### Point defects in crystals that contain cobalt: calculated outward shift of the neighbours and maximum shift of a host atom

This table gathers calculated values of the outward shift of the neighbours and maximum shift of a host atom for 7 point defects in crystals that contain cobalt. All of them come from MACE-MPA-0+D3(BJ) calculations run in MACE 0.3.16.

```
crystal,crystal structure,defect,mean outward shift of neighbours (Å),max. shift of a host atom (Å)
NaCoO2,R-3m,"Na vacancy, cell of 27 atoms",0.0,0.105
Co4Si3Ge,R3,"Co vacancy (next to 6 Co, 2 Ge and 5 Si), cell of 31 atoms",0.0,0.137
Hf2CoAuSn2,R3m,"Hf vacancy (4-fold site), cell of 23 atoms",0.0,0.154
Co3IrSi4,R3,"Ir vacancy, cell of 31 atoms",-0.1,0.222
CoAs3,Im-3,"As vacancy, cell of 31 atoms",0.1,0.259
ZrCoBi,half-Heusler,"Bi-on-Co antisite, cell of 24 atoms",0.2,0.288
KCoO2,I-42d,"Co vacancy, cell of 31 atoms",0.2,0.289
```

Among all entries, the Co vacancy in KCoO2 shows the largest maximum shift of a host atom and the Na vacancy in NaCoO2 the smallest maximum shift of a host atom, with values of 0.289 Å and 0.105 Å respectively. In general, a larger maximum shift of a host atom goes along with a larger outward shift of the neighbours in these crystals, with some exceptions. A counterexample appears with the Ir vacancy in Co3IrSi4 and the Na vacancy in NaCoO2: with 0.222 Å against 0.105 Å, the Ir vacancy in Co3IrSi4 has the larger maximum shift of a host atom, and still its outward shift of the neighbours is smaller, at -0.1 Å compared with 0.0 Å.